Calculations with LDA, performed in CP2K 2026.2, provide the maximum atomic spin moment and gap between filled and empty levels of the 8 point defects in crystals that contain chromium gathered in the following table. All calculations start from crystal structures that were first relaxed with r2SCAN.

```
crystal     crystal structure                            defect  max. spin moment of an atom (μB)  gap between filled and empty levels (eV)
Mn2CrO4                  C2/c         N-doped, cell of 28 atoms                               4.5                                     0.275
CaCrF4                 I4/mcm         O-doped, cell of 24 atoms                               4.0                                     0.698
Cr2CdSe4               spinel        Pb-doped, cell of 28 atoms                               3.4                                     0.000
Cr4AlCuSe8              F-43m  C interstitial, cell of 29 atoms                               3.3                                     0.069
ZnCr2Se4               spinel      Zn vacancy, cell of 27 atoms                               3.2                                     0.000
CrGaO3                    R3c       O vacancy, cell of 39 atoms                               3.1                                     0.514
CrCuS2                    R3m        Sn-doped, cell of 28 atoms                               3.1                                     0.028
NaCrO2                   R-3m      Cr vacancy, cell of 27 atoms                               2.6                                     0.322
```

The gap between filled and empty levels does not follow the maximum atomic spin moment in any recognizable way across these crystals. Averaged over the 3 crystals that contain selenium, the gap between filled and empty levels is 0.023 eV, while the remaining crystals average 0.367 eV.